### Table of density of states near the Fermi level and work function for films with (010) faces

Calculations with PBEsol in the unnamed plane-wave code gave the density of states near the Fermi level and work function listed here for 15 films with (010) faces.

| crystal | crystal structure | film | DOS within 0.2 eV of the Fermi level (states/eV per atom) | work function (eV) |
|---|---|---|---|---|
| HfTiNbN3(010) | Imm2 | 4.4 Å | 0.51 | 2.84 |
| HfTiN(010) | Cmmm | 15.0 Å | 0.75 | 3.61 |
| Y2AlRe2Sb(010) | Amm2 | 4.2 Å | 0.83 | 3.71 |
| Nb2Cr2CN(010) | P2_1/m | 6.1 Å | 0.74 | 3.86 |
| MnCrAs2(010) | Pmc2_1 | 12.2 Å | 0.70 | 3.86 |
| ScWO4(010) | Cmmm | 10.4 Å | 0.48 | 4.27 |
| PdPtSiGe(010) | Pmc2_1 | 6.1 Å | 0.44 | 4.35 |
| CoNiSi2(010) | Pmc2_1 | 5.7 Å | 0.74 | 4.40 |
| Ni3Sn3Bi(010) | Cm | 10.2 Å | 0.59 | 4.47 |
| TaAsP(010) | C2/m | 8.3 Å | 0.39 | 4.65 |
| In2AuSb3(010) | Imm2 | 20.9 Å | 0.52 | 4.73 |
| VW3(010) | Cmmm | 4.4 Å | 1.33 | 4.73 |
| VCoSi(010) | Pnma | 5.3 Å | 1.44 | 4.78 |
| Ni2AsP(010) | C2/m | 8.7 Å | 0.47 | 4.86 |
| Co2PtIrSi4(010) | – | 12 Å, Ir at the surface | 0.35 | 4.96 |

We saw no clear link between the density of states near the Fermi level and the work function of these crystals. HfTiNbN3(010) (0.51 states/eV per atom) and In2AuSb3(010) (0.52 states/eV per atom) were close in density of states near the Fermi level but far apart in work function, at 2.84 eV and 4.73 eV.